A table of elastic constant C44, Poisson's ratio and formation energy for crystals that contain carbon

Each row of the table is one of 10 crystals that contain carbon, and the columns give the elastic constant C44, Poisson's ratio and formation energy. These numbers were not measured but calculated, with MACE-MPA-0 in MACE 0.3.16.

```
crystal,structure,C44 (GPa),Poisson's ratio,formation energy (eV/atom)
AlNi3C,Pm-3m,47.3,0.3381,-0.205
HfNbWC3,P3m1,207.2,0.2805,-0.511
NbC,rock salt,140.6,0.2758,-0.552
HfTaNbC3,P3m1,229.1,0.2396,-0.775
Ta2NbC3,P-3m1,233.0,0.2661,-0.612
TaCr4CN4,P3m1,100.0,0.3005,-0.409
HfNb2CN2,P-3m1,151.5,0.3022,-1.139
TiVCN,P4mm,137.3,0.2447,-1.077
Ge3Pb2C,P3m1,6.0,0.3623,0.547
VWCN,P3m1,104.5,0.3247,-0.359
```

In this table, a higher formation energy mostly comes with a higher Poisson's ratio. We should read this as a tendency, since not every pair of crystals follows it. NbC does not follow this pattern. Its formation energy of −0.552 eV/atom is higher than the −1.139 eV/atom of HfNb2CN2, yet its Poisson's ratio, 0.2758, is lower than that of HfNb2CN2 (0.3022).